Indium-doped crystals: substitution energy and density of states near the Fermi level

The table below gives the substitution energy and density of states near the Fermi level of 9 indium-doped crystals, calculated with PBEsol in VASP.

```
crystal   crystal structure                      defect  substitution energy (eV)  DOS within 0.4 eV of the Fermi level (states/eV per atom)
CaMgNi4               F-43m  In-doped, cell of 24 atoms                    −0.173                                                      0.890
LiFeAs               P4/nmm  In-doped, cell of 24 atoms                     1.381                                                      0.613
Mo                      bcc  In-doped, cell of 32 atoms                     0.875                                                      0.607
AuPd                 P4/mmm  In-doped, cell of 32 atoms                    −1.295                                                      0.591
IrO2               P4_2/mnm  In-doped, cell of 24 atoms                    −1.216                                                      0.472
Ba3SrSi8               C2/m  In-doped, cell of 36 atoms                     0.306                                                      0.354
AlAg                   R-3m  In-doped, cell of 32 atoms                     0.509                                                      0.331
AlAu4                  R-3m  In-doped, cell of 35 atoms                     1.045                                                      0.309
NaAg2                P6/mmm  In-doped, cell of 27 atoms                    −0.372                                                      0.269
```

In this table the substitution energy and the density of states near the Fermi level vary without any obvious connection to one another. Of the crystals listed, In-doped LiFeAs has the highest substitution energy, at 1.381 eV, and In-doped AuPd the lowest substitution energy, at −1.295 eV.

The defects are neutral, and their energies are for atoms exchanged with the pure elements.